**Computed maximum shift of a host atom, outward shift of the neighbours and defect formation energy across lithium vacancies**

The table below lists the maximum shift of a host atom, outward shift of the neighbours and defect formation energy of 7 lithium vacancies. All values were calculated with LDA in SIESTA.

```
crystal  crystal structure                                                                              defect  max. shift of a host atom (Å)  mean outward shift of neighbours (Å)  defect formation energy (eV)
Li                    R-3m                 Li vacancy, +2% biaxial strain in the (111) plane, cell of 35 atoms                            0.1                                 -0.03                          0.69
Li4IN                 R-3m                                          Li vacancy (6-fold site), cell of 23 atoms                            0.6                                 -0.23                          1.54
LiBr                I4/mmm                 Li vacancy, +2% biaxial strain in the (001) plane, cell of 31 atoms                            0.1                                  0.08                          0.47
LiAlH4              I4_1/a                                                        Li vacancy, cell of 59 atoms                            0.2                                  0.02                          3.55
LiH              rock salt                                                        Li vacancy, cell of 53 atoms                            0.1                                  0.12                          3.23
LiSrH3    cubic perovskite                                                        Li vacancy, cell of 39 atoms                            0.1                                  0.04                          3.03
Li3N                P6/mmm  Li vacancy (2-fold site), +1% biaxial strain in the (0001) plane, cell of 31 atoms                            0.0                                  0.05                          3.26
```

At 3.55 eV, the Li vacancy in LiAlH4 tops the table in defect formation energy, while the Li vacancy in LiBr sits at the bottom with 0.47 eV. If you sort the entries by outward shift of the neighbours, the defect formation energy does not follow any clear pattern. The 3 crystals that contain hydrogen have a mean defect formation energy of 3.27 eV. The others average 1.49 eV.

For the defect energies, the defects are neutral and the reference for exchanged atoms is the pure elements.